Point defects in crystals that contain selenium: substitution energy and maximum gap near the Fermi level

The substitution energy and maximum gap near the Fermi level of 10 point defects in crystals that contain selenium follow. They were calculated with VASP 6.6.1, using PBE.

```
crystal      crystal structure                             defect  substitution energy (eV)  max. gap near the Fermi level (eV)
Sn2SeS3                   Imm2          N-doped, cell of 24 atoms                      2.71                                 0.3
Cd4Te3Se                  P3m1          S-doped, cell of 32 atoms                     −0.21                                 0.3
Pb4TeSeS2                  R3m         As-doped, cell of 32 atoms                      1.61                                 0.3
PbSe                 rock salt         Sb-doped, cell of 32 atoms                      1.85                                 0.3
Zn2Cd2TeSe3               Pmm2         Sb-doped, cell of 32 atoms                      2.17                                 0.4
AlGaCu2Se4                 I-4         Te-doped, cell of 32 atoms                      0.63                                 0.4
Si3Se2O4                    C2         Sb-doped, cell of 27 atoms                      2.69                                 0.8
In2SeS                       –  Te-doped, sheet, cell of 36 atoms                      0.50                                 1.5
NbTl3Se4                 I-43m         Mo-doped, cell of 32 atoms                      1.89                                 1.6
ZnBeSe2                  I-42d         Au-doped, cell of 32 atoms                      2.17                                 1.9
```

Of all entries, N-doped Sn2SeS3 has the highest substitution energy: 2.71 eV. At the other end is S-doped Cd4Te3Se, with −0.21 eV. No consistent relation between the substitution energy and the maximum gap near the Fermi level appears in this set.

Each defect is neutral. Its energy assumes atoms are exchanged with the pure elements.